## The effective electron mass and band gap of crystals that contain bromine

Using PySCF 2.15.1 with LDA, the effective electron mass and band gap were calculated for 9 crystals that contain bromine, and the results are gathered in the table. We used crystal structures relaxed earlier with PBEsol. The mean atomic mass is not a calculated result but follows directly from the chemical formula.

```
crystal	electron mass (mₑ)	mean atomic mass (u)	band gap (eV)
BaBr2 (Pnma)	0.30	99.05	4.3
Cs3Rb3IBr2Cl3 (Cmm2)	0.29	87.35	3.9
Cs3BiSbBr9 (P3m1)	0.33	103.47	2.1
CsPbBr3 (cubic perovskite)	0.20	115.96	1.5
K2PdBrCl3 (Amm2)	0.85	52.98	1.2
K2PdBr3Cl (Amm2)	0.75	65.68	1.1
Rb3AgBr4 (Pm-3m)	0.29	85.49	1.1
K2PdBr4 (P4/mmm)	0.73	72.03	1.1
TlPbI2Br (P4/mmm)	0.12	149.06	0.9
```

The effective electron mass spans from 0.12 mₑ for TlPbI2Br up to 0.85 mₑ for K2PdBrCl3. In this set the mean atomic mass and the effective electron mass pull in opposite directions: where the mean atomic mass is higher, the effective electron mass is mostly smaller. Cs3BiSbBr9 does not fit this tendency: its mean atomic mass is higher than that of Rb3AgBr4 (103.47 u against 85.49 u), yet its effective electron mass is larger (0.33 mₑ against 0.29 mₑ). Splitting the table helps here: the 3 crystals that contain potassium average 0.78 mₑ in effective electron mass, the remaining ones 0.26 mₑ.

As a rule, LDA gives band gaps that are smaller than the measured values.